The table below lists the Young's modulus, elastic constant C44, elastic constant C13 and minimum optical phonon frequency of 12 crystals that contain antimony, all calculated with CHGNet 0.3.0 in the chgnet package.

| crystal | structure | Young's modulus (GPa) | C44 (GPa) | C13 (GPa) | min. optical phonon at Γ (cm⁻¹) |
|---|---|---|---|---|---|
| Li2TaSbO6 | R-3 | 188 | 90 | 92.55 | -102 |
| Li2NbSbO6 | R-3 | 178 | 82 | 91.15 | 111 |
| FeSbO4 | I4_1md | 151 | 56 | 97.57 | 107 |
| PbSbNO2 | P4/mmm | 160 | 52 | 115.09 | -272 |
| Fe3SbO7 | R3m | 64 | 34 | 77.89 | -41 |
| Hf2AgSbO6 | R3 | 79 | 25 | 62.25 | 59 |
| AgSn2SbO6 | R3 | 67 | 21 | 52.73 | 59 |
| FeSbO3 | R3c | 62 | 21 | 35.49 | 76 |
| Ni3Cu2SbO8 | R-3m | 52 | 20 | 83.94 | 74 |
| TaSbO5 | I4mm | 122 | 18 | 74.44 | 79 |
| Ba2BiSbO6 | P4/mmm | 97 | 18 | 82.07 | -194 |
| InAg2SbO5 | P4mm | 52 | 4 | 53.15 | 23 |

In this table the minimum optical phonon frequency and the elastic constant C13 show no clear relation to each other. Looking at the minimum optical phonon frequency, the extremes are Li2NbSbO6 at 111 cm⁻¹ and PbSbNO2 at -272 cm⁻¹.

In the phonon table, any negative frequency should be read as an imaginary one. An imaginary frequency means the structure is not stable in this form.